**Ionisation energy, band gap, electron affinity and mean nearest-neighbour distance in films with (010) faces, computed values**

Using the unnamed code with r2SCAN, ionisation energy, band gap, electron affinity and mean nearest-neighbour distance were calculated for 10 films with (010) faces. The table gives the results.

| crystal | crystal structure | film | ionisation energy (eV) | band gap (eV) | electron affinity (eV) | mean nearest-neighbour distance (Å) |
|---|---|---|---|---|---|---|
| YSc2In2N5(010) | Imm2 | 6.9 Å | 4.0 | 1.213 | 2.79 | 2.27 |
| ScTaO4(010) | P2/c | 5.7 Å | 7.5 | 4.591 | 2.95 | 1.91 |
| GaAlP2(010) | Pmc2_1 | 6.7 Å | 5.7 | 2.127 | 3.61 | 2.30 |
| ZnGaAgSe3(010) | Cm | 10.0 Å | 5.8 | 1.754 | 4.03 | 2.42 |
| ZnCd2Hg2S5(010) | Cm | 6.1 Å | 6.0 | 1.758 | 4.22 | 2.41 |
| BaTiAg2S4(010) | I222 | 7.0 Å | 5.8 | 1.515 | 4.33 | 2.43 |
| Ga2O3(010) | Pbcn | 5.0 Å | 6.8 | 1.796 | 4.97 | 1.87 |
| SiGeO4(010) | Cmmm | 9.2 Å | 7.9 | 2.821 | 5.04 | 1.79 |
| TiO2(010) | Pbca | 9.3 Å | 8.2 | 3.041 | 5.20 | 1.85 |
| ZrGeO4(010) | Cmmm | 13.4 Å | 7.7 | 1.831 | 5.83 | 1.92 |

Between YSc2In2N5(010) (1.213 eV) and ScTaO4(010) (4.591 eV) lies the whole spread of band gap in this table. Sorting by ionisation energy puts the crystals roughly, but not strictly, in order of rising band gap. Not every pair fits. ZnCd2Hg2S5(010) has 6.0 eV for the ionisation energy and GaAlP2(010) has 5.7 eV, but the band gap of ZnCd2Hg2S5(010) (1.758 eV) is smaller than that of GaAlP2(010) (2.127 eV). The 5 crystals that contain oxygen have a mean band gap of 2.816 eV. The others average 1.673 eV.